For this numerical experiment the change in volume per atom and distance to the site's neighbours of 14 point defects in crystals that contain mercury were calculated with PBEsol, using CP2K 2026.2, and the results are collected in the following table.

| crystal | crystal structure | defect | change in volume (%) | mean distance to neighbours (Å) |
|---|---|---|---|---|
| HgTe | zinc blende | 12.5% I | 3.13 | 3.121 |
| Cd3Hg3Te4Se2 | Cm | Cl-doped, cell of 24 atoms | 2.37 | 2.980 |
| CdHg5Te6 | P1 | 8.33% Bi | -1.03 | 2.960 |
| HgS | zinc blende | 12.5% Cl | 3.73 | 2.845 |
| CdHg2Te3 | C2 | 8.33% Bi | 0.04 | 2.839 |
| Cu2HgSnSe4 | I-42m | Bi-doped, cell of 40 atoms | 0.78 | 2.813 |
| CdHgS2 | P6_3mc | Te-doped, cell of 32 atoms | 2.12 | 2.767 |
| ZnHgSeS | Pmm2 | 25% Cl, +3% biaxial strain in the (001) plane | 2.32 | 2.746 |
| HgZnTe2 | R3m | Au-doped, cell of 28 atoms | -0.12 | 2.727 |
| CdHgTeSe | P3m1 | Ga-doped, cell of 36 atoms | -0.27 | 2.617 |
| Hg2TeSe | R3m | Ga-doped, cell of 28 atoms | -0.73 | 2.562 |
| CdHgTeS | P-4m2 | 25% Ga | -1.16 | 2.519 |
| ZnCdHg4Se6 | Cm | 16.7% P | -3.12 | 2.442 |
| CdHgPI | Pmm2 | 25% Al | -1.24 | 2.381 |

The distance to the site's neighbours and the change in volume per atom broadly rise together: crystals whose distance to the site's neighbours is larger usually also have a larger change in volume per atom. One pair that departs from this trend is CdHg5Te6 with 8.33% Bi and ZnHgSeS with 25% Cl. Although the distance to the site's neighbours of CdHg5Te6 with 8.33% Bi is larger (2.960 Å compared with 2.746 Å), its change in volume per atom of -1.03 % is smaller than the 2.32 % found for ZnHgSeS with 25% Cl. The calculated distance to the site's neighbours reaches its largest value for HgTe with 12.5% I, namely 3.121 Å, and its smallest for CdHgPI with 25% Al, namely 2.381 Å. HgS with 12.5% Cl and CdHg2Te3 with 8.33% Bi have nearly the same distance to the site's neighbours, 2.845 Å and 2.839 Å, but clearly different values of change in volume per atom, namely 3.73 % and 0.04 %.